## Computed minimum direct gap and effective hole mass for crystals that contain oxygen

For 15 crystals that contain oxygen, the minimum direct gap and effective hole mass were calculated with optB88-vdW in SIESTA 5.4.2. The results are given in the following table. The crystal structures used here had previously been relaxed with PBE.

```
crystal                    minimum direct gap (eV)  hole mass (mₑ)
Zr2HfSiO8 (Cmmm)                               2.4            2.21
Ca2WMoO8 (C2)                                  3.2            3.44
PbTiO3 (cubic perovskite)                      1.7            0.45
Si2GeSnO8 (Cmmm)                               2.0            1.46
La2ScAlO6 (P4/mmm)                             3.0            0.78
K2TaNbO6 (P4mm)                                2.3            1.50
BaSrTi2O6 (R3m)                                2.4            1.37
Zr2SiGeO8 (Cmmm)                               1.1            1.77
Zr2TiSiO8 (Cmmm)                               1.6            1.97
LuYO3 (P-3m1)                                  4.2            1.11
Zn2SiSnO6 (R3)                                 2.3            2.20
Al2O3 (R-3c)                                   6.0            1.23
Ti3Bi4O12 (C2/m)                               2.4            1.63
Al3InO6 (R3)                                   3.6            2.36
WMoPb2O8 (I-4)                                 3.0            1.56
```

No clear relation between minimum direct gap and effective hole mass is apparent in this table. Of the crystals in the table, Ca2WMoO8 has the largest effective hole mass, at 3.44 mₑ, and PbTiO3 has the smallest, at 0.45 mₑ.